Here we collect 8 selenium vacancies. For each one the table gives the outward shift of the neighbours, defect formation energy and density of states near the Fermi level, calculated with rev-vdW-DF2 using VASP.

<table>
<tr><th>crystal</th><th>crystal structure</th><th>defect</th><th>mean outward shift of neighbours (Å)</th><th>defect formation energy (eV)</th><th>DOS within 0.4 eV of the Fermi level (states/eV per atom)</th></tr>
<tr><td>TaW3Se8</td><td>Pmm2</td><td>Se vacancy (site 3 of 4), cell of 23 atoms</td><td>−0.18</td><td>2.8</td><td>0.21</td></tr>
<tr><td>NbWSe4</td><td>P-6m2</td><td>Se vacancy (next to 3 W), cell of 23 atoms</td><td>−0.07</td><td>3.4</td><td>0.48</td></tr>
<tr><td>Mo2Te3Se</td><td>P2_1/m</td><td>Se vacancy, cell of 23 atoms</td><td>−0.04</td><td>3.3</td><td>0.44</td></tr>
<tr><td>NbMo3Se8</td><td>P-6m2</td><td>Se vacancy (site 4 of 4), cell of 35 atoms</td><td>0.01</td><td>3.1</td><td>0.30</td></tr>
<tr><td>ZrPtSe2S2</td><td>P3m1</td><td>Se vacancy (next to 3 Pt), cell of 23 atoms</td><td>0.01</td><td>2.1</td><td>0.28</td></tr>
<tr><td>PtSnSe4</td><td>P2/m</td><td>Se vacancy (next to 1 Pt and 2 Sn), cell of 23 atoms</td><td>0.06</td><td>1.6</td><td>0.17</td></tr>
<tr><td>PtTeSe</td><td>P-3m1</td><td>Se vacancy, cell of 23 atoms</td><td>0.10</td><td>1.7</td><td>0.39</td></tr>
<tr><td>Mo2Sn2Se7S</td><td>P3m1</td><td>Se vacancy (site 2 of 7), cell of 35 atoms</td><td>0.30</td><td>2.6</td><td>0.51</td></tr>
</table>

The largest outward shift of the neighbours in the table belongs to the Se vacancy in Mo2Sn2Se7S (0.30 Å). The smallest outward shift of the neighbours belongs to the Se vacancy in TaW3Se8 (−0.18 Å). If you compare pairs of crystals, the one with the higher defect formation energy mostly has the smaller outward shift of the neighbours. Not every pair follows this. For the Se vacancy in Mo2Te3Se the defect formation energy is 3.3 eV and the outward shift of the neighbours is −0.04 Å. For the Se vacancy in TaW3Se8 they are 2.8 eV and −0.18 Å. So the higher defect formation energy here comes with the larger outward shift of the neighbours.